Defect formation energy and density of states near the Fermi level computed for a set of point defects in crystals that contain scandium

This table holds the defect formation energy and density of states near the Fermi level for 18 point defects in crystals that contain scandium. None of it is measured: the numbers were computed with PBEsol, using VASP.

```
crystal     crystal structure                                                                  defect  defect formation energy (eV)  DOS within 0.4 eV of the Fermi level (states/eV per atom)
Sc2CO                    R-3m                                            Sc vacancy, cell of 27 atoms                          7.03                                                      0.344
Sc3ZrN4                 Pm-3m                                            Zr vacancy, cell of 31 atoms                          6.34                                                      0.066
ScZr2InN4                 R3m                       In-on-Zr antisite (site 1 of 2), cell of 32 atoms                          5.56                                                      0.179
LaScIr4                 F-43m                                     Ir-on-Sc antisite, cell of 24 atoms                          3.94                                                      0.860
MgScB4                   Pmmm                               B vacancy (site 2 of 2), cell of 23 atoms                          2.72                                                      0.260
ScCd3                P6_3/mmc                                       Cd interstitial, cell of 25 atoms                          2.31                                                      0.513
YSc5N6                  P-3m1                                       Li interstitial, cell of 37 atoms                          2.16                                                      0.067
YSc                   WC type  Sc vacancy, −2.4% biaxial strain in the (0001) plane, cell of 35 atoms                          1.81                                                      1.683
Sc2Ta2Al3              P6/mmm                                     Ta-on-Al antisite, cell of 28 atoms                          1.64                                                      0.665
ScNbC2                   R-3m                                     Sc-on-Nb antisite, cell of 28 atoms                          1.37                                                      0.233
Mg2Sc                P6_3/mmc                                            Mg vacancy, cell of 23 atoms                          1.23                                                      1.084
ScTaGe2Te2               P4mm                                     Te-on-Ge antisite, cell of 24 atoms                          0.80                                                      0.341
GdScFe4                 F-43m                                     Gd-on-Sc antisite, cell of 24 atoms                          0.75                                                      1.076
YSc2N3                  P-3m1                                      Y-on-Sc antisite, cell of 24 atoms                          0.71                                                      0.043
ScRuP                   P-62m                                     Sc-on-Ru antisite, cell of 27 atoms                          0.69                                                      0.415
ScTaC2                   Pmmn                     C vacancy (next to 4 Sc and 2 Ta), cell of 31 atoms                          0.55                                                      0.217
Sc2InBiN4              P4/mmm                                            Bi vacancy, cell of 31 atoms                          0.07                                                      0.135
ScSe                NiAs type                                        O interstitial, cell of 37 atoms                         −2.80                                                      0.606
```

Of all the entries, the Sc vacancy in Sc2CO has the highest defect formation energy, at 7.03 eV, and the O interstitial in ScSe has the lowest, at −2.80 eV. Knowing the density of states near the Fermi level of a crystal here does not tell you much about its defect formation energy. The Sc vacancy in Sc2CO and the Te-on-Ge antisite in ScTaGe2Te2 have nearly the same density of states near the Fermi level, 0.344 states/eV per atom and 0.341 states/eV per atom, but clearly different values of the defect formation energy, 7.03 eV and 0.80 eV.

The defect energies refer to neutral defects, with atoms exchanged with the pure elements.